**Point defects in crystals that contain silicon, computed change in volume per atom, distance to the site's neighbours and density of states near the Fermi level**

The table holds calculated change in volume per atom, distance to the site's neighbours and density of states near the Fermi level of 15 point defects in crystals that contain silicon. Method: PBEsol. Program: VASP.

\begin{tabular}{lrrrrr}
\hline
crystal & crystal structure & defect & change in volume (\%) & mean distance to neighbours (Å) & DOS within 0.4 eV of the Fermi level (states/eV per atom) \\
\hline
Si2GeC2 & R3m & 8.33\% In & 3.5 & 2.2015 & 0.08 \\
Si4GeC3 & Amm2 & P-doped, cell of 32 atoms & -1.2 & 2.1748 & 0.13 \\
Si5GeC4 & Cm & As-doped, cell of 30 atoms & 4.9 & 2.2980 & 0.14 \\
Si3C & Pmn2\_1 & N-doped, cell of 32 atoms & -0.3 & 1.9373 & 0.17 \\
SiGePbC & R3m & 25\% N & 1.0 & 1.7783 & 0.17 \\
CoNi2Si6 & I4/mmm & Ga-doped, cell of 36 atoms & 0.3 & 2.3736 & 0.18 \\
PtSi & Pnma & 6.25\% Pd & -0.1 & 2.6564 & 0.24 \\
CoNi3Si8 & Cmmm & Li-doped, cell of 24 atoms & 1.6 & 2.3944 & 0.24 \\
CaSi2 & R-3m & Sr-doped, cell of 36 atoms & 1.0 & 3.1236 & 0.29 \\
NiSi2 & I4/mmm & 12.5\% Au, −0.75\% biaxial strain in the (001) plane & 4.0 & 2.4982 & 0.31 \\
CoSi2 & fluorite & As-doped, cell of 24 atoms & 0.9 & 2.3128 & 0.32 \\
TiSi2 & Cmcm & 10\% W & -0.3 & 2.6568 & 0.33 \\
TaSiSnC & Pmm2 & 25\% Al & 2.3 & 2.9667 & 0.41 \\
Ni4Pd3SiGe4 & I4mm & In-doped, cell of 24 atoms & 3.2 & 2.7068 & 0.47 \\
Zr2TiNiSi4 & Pm & 6.25\% Ga & 0.5 & 2.6474 & 0.53 \\
\hline
\end{tabular}

Where the distance to the site's neighbours is larger, the density of states near the Fermi level is mostly higher too. Sr-doped CaSi2 and Zr2TiNiSi4 with 6.25% Ga break the trend. The distance to the site's neighbours is larger for Sr-doped CaSi2 (3.1236 Å) than for Zr2TiNiSi4 with 6.25% Ga (2.6474 Å). The density of states near the Fermi level is lower for Sr-doped CaSi2 (0.29 states/eV per atom) than for Zr2TiNiSi4 with 6.25% Ga (0.53 states/eV per atom). The distance to the site's neighbours is largest for Sr-doped CaSi2 (3.1236 Å) and smallest for SiGePbC with 25% N (1.7783 Å). For the 6 crystals that contain carbon, the distance to the site's neighbours averages 2.2261 Å. For the remaining crystals it averages 2.5967 Å.